Crystals that contain arsenic and their band gap, effective hole mass and effective electron mass

We have now calculated the band gap, effective hole mass and effective electron mass for 6 crystals that contain arsenic, using PBE+D2 in Quantum ESPRESSO, and the results are collected in the table. The mean atomic mass needs no calculation, since the formula fixes it.

| crystal | structure | band gap (eV) | hole mass (mₑ) | mean atomic mass (u) | electron mass (mₑ) |
|---|---|---|---|---|---|
| Al3SbAs2 | P3m1 | 0.7 | 0.236 | 59 | 0.3 |
| Al4As3P | P-43m | 1.3 | 0.267 | 45 | 0.3 |
| KSr2AsBr2 | P-6m2 | 0.6 | 0.692 | 75 | 0.2 |
| BAs | zinc blende | 1.2 | 0.234 | 43 | 0.3 |
| KSr2AsCl2 | P-6m2 | 0.6 | 0.696 | 60 | 0.3 |
| Al3As2P | P3m1 | 1.3 | 0.279 | 44 | 0.3 |

Where the band gap is larger, the mean atomic mass is usually lower. The trend does not hold for Al4As3P compared with BAs. With 1.3 eV against 1.2 eV, Al4As3P has the larger band gap, but its mean atomic mass of 45 u is higher than that of BAs, which is 43 u. Averaged over the 3 crystals that contain aluminium, the band gap is 1.1 eV. The other crystals average 0.8 eV.